### Computed gap between filled and empty levels and maximum atomic spin moment of selected point defects in crystals that contain nitrogen

For 12 point defects in crystals that contain nitrogen, gap between filled and empty levels and maximum atomic spin moment were computed at the r2SCAN level using GPAW and are summarized in the table. Crystal structures were relaxed beforehand with PBEsol.

\begin{tabular}{lrrrr}
\hline
crystal & crystal structure & defect & gap between filled and empty levels (eV) & max. spin moment of an atom (μB) \\
\hline
Si3N4 & I-43d & B-doped, cell of 28 atoms & 0.000 & 0.04 \\
GaAl3N4 & P-43m & N vacancy, cell of 31 atoms & 0.000 & 0.15 \\
Si3Ge3N8 & R-3m & Ge vacancy (4-fold site), cell of 27 atoms & 0.000 & 0.27 \\
Hf3N4 & Fd-3m & far pair of Al dopants, cell of 28 atoms & 0.000 & 0.06 \\
Al2Ga3N5 & Cm & Cd-doped, cell of 30 atoms & 0.000 & 0.08 \\
GaAlN2 & Cm & Al vacancy (site 3 of 3), cell of 23 atoms & 0.230 & 0.27 \\
AlGa5N6 & Cm & Ga vacancy (site 4 of 5), cell of 35 atoms & 0.252 & 0.27 \\
GaN & wurtzite & Ga vacancy, cell of 35 atoms & 0.271 & 0.28 \\
LaBN2 & P-1 & B interstitial, cell of 25 atoms & 0.417 & 0.08 \\
AlGa4InN6 & Cm & N interstitial, cell of 37 atoms & 0.486 & 0.26 \\
SiGe5N8 & I-4 & Ge vacancy (site 2 of 2), cell of 27 atoms & 0.631 & 0.30 \\
Si2N2O & Cmc2\_1 & 25\% P & 1.310 & 0.31 \\
\hline
\end{tabular}

In most cases the maximum atomic spin moment is larger where the gap between filled and empty levels is larger. For the B interstitial in LaBN2 and the Ge vacancy in Si3Ge3N8 the trend does not hold: the B interstitial in LaBN2 has the larger gap between filled and empty levels (0.417 eV, 0.000 eV for the Ge vacancy in Si3Ge3N8), and its maximum atomic spin moment of 0.08 μB is smaller than the 0.27 μB of the Ge vacancy in Si3Ge3N8.